**Calculated density, mean nearest-neighbour distance and density of states near the Fermi level, crystals that contain aluminium**

This entry records the density, mean nearest-neighbour distance and density of states near the Fermi level of 10 crystals that contain aluminium. The values came from HSE06 calculations run in the unnamed code.

| crystal | structure | density (g/cm³) | mean nearest-neighbour distance (Å) | DOS within 0.2 eV of the Fermi level (states/eV per atom) |
|---|---|---|---|---|
| AlIr7 | I4/mmm | 20.42 | 2.6864 | 0.53 |
| Al2CoIr | Heusler | 10.24 | 2.5236 | 0.23 |
| Al2Ni5Cu | I4/mmm | 7.68 | 2.4848 | 0.46 |
| TaAl3 | I4/mmm | 6.93 | 2.7119 | 0.11 |
| AlCu2 | Cmcm | 6.72 | 2.5587 | 0.24 |
| TiAl2NiCu4 | Pmmm | 6.65 | 2.5806 | 0.40 |
| Al2Ni | P-62m | 4.72 | 2.4833 | 0.29 |
| Al2Ni | P2_1/m | 4.66 | 2.4673 | 0.33 |
| Al2Cu | P2_1/m | 4.45 | 2.5866 | 0.24 |
| TiAl5 | C2/m | 3.13 | 2.7625 | 0.47 |

TiAl5 came out with the largest mean nearest-neighbour distance (2.7625 Å), while Al2Ni (P2_1/m) had the smallest mean nearest-neighbour distance (2.4673 Å). No clear tendency linked the mean nearest-neighbour distance to the density of states near the Fermi level among these crystals.